Computed values of Fermi velocity and density of states near the Fermi level for crystals of three elements

Elk 10.4.9 calculations at the RPBE level were carried out for 10 crystals of three elements, and the resulting Fermi velocity and density of states near the Fermi level are tabulated below. The crystal structures were relaxed beforehand with PBE.

```
crystal     structure  mean Fermi velocity (×10⁵ m/s)  DOS within 0.2 eV of the Fermi level (states/eV per atom)
KInIr    half-Heusler                             3.1                                                       0.81
NbAlCo2        P4/mmm                             3.8                                                       0.74
TiNbGe2          Pmm2                             5.2                                                       0.52
Hg2SeS           R-3m                             4.9                                                       0.50
KInPt    half-Heusler                             4.5                                                       0.46
TaNbC2           R-3m                             7.3                                                       0.35
TiNbC2           R-3m                             6.1                                                       0.32
CdCuO2         P4/mmm                             6.1                                                       0.19
NbAlC2           R-3m                             6.8                                                       0.18
CaCuO2         P4/mmm                             6.6                                                       0.18
```

Crystals with a higher Fermi velocity tend to have a lower density of states near the Fermi level. This tendency is not followed by TiNbGe2 and KInPt. Although TiNbGe2 has the higher Fermi velocity (5.2 ×10⁵ m/s against 4.5 ×10⁵ m/s), its density of states near the Fermi level is higher (0.52 states/eV per atom against 0.46 states/eV per atom).